**Tantalum vacancies: outward shift of the neighbours, maximum shift of a host atom and gap between filled and empty levels**

The following table gives the outward shift of the neighbours, maximum shift of a host atom and gap between filled and empty levels of 10 tantalum vacancies. The values are results of r2SCAN calculations carried out in VASP 6.6.1.

| crystal | crystal structure | defect | mean outward shift of neighbours (Å) | max. shift of a host atom (Å) | gap between filled and empty levels (eV) |
|---|---|---|---|---|---|
| Ta2O5 | C2/c | Ta vacancy, cell of 27 atoms | −0.25 | 1.734 | 1.63 |
| Ta3NbO10 | P1 | Ta vacancy (site 1 of 3), cell of 27 atoms | −0.26 | 1.702 | 1.95 |
| LaTa2AlO8 | C2 | Ta vacancy (6-fold site), cell of 35 atoms | 0.66 | 1.614 | 0.00 |
| YScTa2O8 | P2 | Ta vacancy (site 1 of 2), cell of 23 atoms | 0.26 | 0.767 | 0.07 |
| LuScTa2O8 | C2 | Ta vacancy (site 1 of 2), cell of 23 atoms | 0.31 | 0.371 | 0.05 |
| LuTaO4 | P2/c | Ta vacancy, cell of 23 atoms | 0.16 | 0.225 | 0.10 |
| TaCu3S4 | P-43m | Ta vacancy, cell of 31 atoms | −0.11 | 0.203 | 0.00 |
| KTaO3 | cubic perovskite | Ta vacancy, cell of 34 atoms | 0.13 | 0.171 | 0.00 |
| TaAs2 | C2/m | Ta vacancy, cell of 35 atoms | 0.00 | 0.109 | 0.00 |
| TaNbP2 | Cm | Ta vacancy (site 3 of 3), cell of 35 atoms | −0.02 | 0.077 | 0.00 |

On the whole, the maximum shift of a host atom is larger where the gap between filled and empty levels is larger. A departure from this is found for the Ta vacancy in LuTaO4 and the Ta vacancy in LaTa2AlO8. Although the gap between filled and empty levels of the Ta vacancy in LuTaO4 is larger (0.10 eV versus 0.00 eV), its maximum shift of a host atom is smaller (0.225 Å versus 1.614 Å).